Log entry: maximum zone-centre phonon frequency without LO shift and estimated Vickers hardness of crystals that contain germanium

For 6 crystals that contain germanium we now have maximum zone-centre phonon frequency without LO shift and estimated Vickers hardness, calculated at the PET-OMat-S level in UPET. They are all in the table.

| crystal | structure | max. phonon at Γ, no LO shift (cm⁻¹) | estimated Vickers hardness (GPa) |
|---|---|---|---|
| Si2Ge3SnN8 | Imm2 | 906 | 24 |
| Si4Ge2SnC3 | I-4m2 | 618 | 10 |
| Si7Ge3 | I-4m2 | 492 | 8 |
| Si3GeC2 | P3m1 | 801 | 8 |
| Si5Ge6Sn | Pmm2 | 393 | 7 |
| Si3GeSn2 | P3m1 | 438 | 3 |

There is a general tendency for a higher estimated Vickers hardness to come with a higher maximum zone-centre phonon frequency without LO shift. Not every pair follows it. For Si4Ge2SnC3 the estimated Vickers hardness is 10 GPa and for Si3GeC2 it is 8 GPa, but the maximum zone-centre phonon frequency without LO shift of Si4Ge2SnC3 (618 cm⁻¹) is lower than that of Si3GeC2 (801 cm⁻¹). Si2Ge3SnN8 comes out with the highest maximum zone-centre phonon frequency without LO shift, 906 cm⁻¹. The lowest maximum zone-centre phonon frequency without LO shift belongs to Si5Ge6Sn, at 393 cm⁻¹.